Films with (100) faces and their surface energy and mean nearest-neighbour distance

The table below lists the surface energy and mean nearest-neighbour distance of 17 films with (100) faces, as calculated with MACE-MPA-0 in MACE 0.3.16.

| crystal | crystal structure | film | surface energy (J/m²) | mean nearest-neighbour distance (Å) |
|---|---|---|---|---|
| VAl3(100) | I4/mmm | 5.6 Å | 1.7 | 2.63 |
| NbMo(100) | P2/m | 9.3 Å | 2.9 | 2.67 |
| GaIn4Sb5(100) | Imm2 | 9.1 Å | 0.4 | 2.78 |
| BaLi2Si(100) | Pmmn | 4.7 Å | 0.5 | 2.73 |
| ThBiSe(100) | P4/nmm | 10.8 Å | 0.5 | 3.04 |
| Ti2Ni2SiGe(100) | Pmn2_1 | 3.7 Å | 1.9 | 2.37 |
| Pb4TeS3(100) | C2/m | 7.1 Å | 0.5 | 2.80 |
| SnO2(100) | Pbcn | 4.7 Å | 1.4 | 2.01 |
| GeSnO4(100) | Cmmm | 9.7 Å | 1.0 | 1.92 |
| HfO2(100) | Pca2_1 | 10.4 Å | 1.1 | 2.01 |
| HfTiO4(100) | C2/m | 10.1 Å | 0.9 | 1.95 |
| CoNi2Si6(100) | I4/mmm | 7.6 Å | 1.3 | 2.31 |
| FeCoPt(100) | Imm2 | 5.3 Å | 2.0 | 2.49 |
| Na2HgO2(100) | I4/mmm | 6.9 Å | 0.5 | 2.09 |
| AlGa2As3(100) | Imm2 | 8.1 Å | 0.6 | 2.46 |
| TaCrO4(100) | Pmn2_1 | 4.5 Å | 1.4 | 1.86 |
| ZrTiO4(100) | Pmn2_1 | 5.8 Å | 0.4 | 1.86 |

Although the mean nearest-neighbour distance of FeCoPt(100) (2.49 Å) is close to that of AlGa2As3(100) (2.46 Å), the two differ markedly in surface energy, with 2.0 J/m² and 0.6 J/m². The values of the mean nearest-neighbour distance and the surface energy vary independently of each other in this table, as far as can be seen.